PBEsol calculations performed in SIESTA 5.4.2 provide the density of states near the Fermi level, surface energy and work function of the 14 films that contain platinum collected here.

| crystal | crystal structure | film | DOS within 0.2 eV of the Fermi level (states/eV per atom) | surface energy (J/m²) | work function (eV) |
|---|---|---|---|---|---|
| Al4Ni3Pt(100) | Cmmm | 8.7 Å | 0.514 | 2.52 | 4.13 |
| SrZnGaPt(11-20) | R3m | 6.5 Å | 0.361 | 1.16 | 2.32 |
| CoPtO2(11-20) | R-3m | 4.2 Å | 0.938 | 2.03 | 4.64 |
| MnFeNiPt(11-20) | R3m | 4.0 Å | 1.174 | 2.65 | 4.16 |
| Al2NiCuPt(11-20) | P3m1 | 6.1 Å | 0.452 | 1.85 | 4.55 |
| Pt2SiGe(010) | P2_1/m | 5.5 Å | 0.449 | 1.67 | 4.77 |
| PdPtSi2(100) | Pmn2_1 | 3.6 Å | 0.639 | 1.58 | 4.91 |
| Pd2Pt(001) | I4/mmm | 5.9 Å | 2.148 | 2.04 | 5.11 |
| Al3CuPt(11-20) | P3m1 | 4.2 Å | 0.382 | 1.57 | 4.52 |
| Ni2Pt(110) | I4/mmm | 9.3 Å | 1.615 | 2.73 | 5.00 |
| FeCoPt(100) | Imm2 | 5.3 Å | 1.068 | 2.66 | 4.43 |
| Al4CuPt(101) | P4/mmm | 10.1 Å | 0.392 | 1.50 | 3.95 |
| PtBi(10-10) | NiAs type | 7.6 Å | 0.776 | 0.90 | 4.19 |
| Ni2Pt2SiGe(11-20) | P3m1 | 3.9 Å | 0.666 | 1.96 | 4.86 |

A higher surface energy is, for most entries, accompanied by a higher density of states near the Fermi level. Compared with PtBi(10-10), Pt2SiGe(010) combines a higher surface energy (1.67 J/m² versus 0.90 J/m²) with a lower density of states near the Fermi level (0.449 states/eV per atom versus 0.776 states/eV per atom), contrary to the tendency stated above. For the crystals that contain aluminium, 4 in number, the density of states near the Fermi level averages 0.435 states/eV per atom. The others average 0.983 states/eV per atom.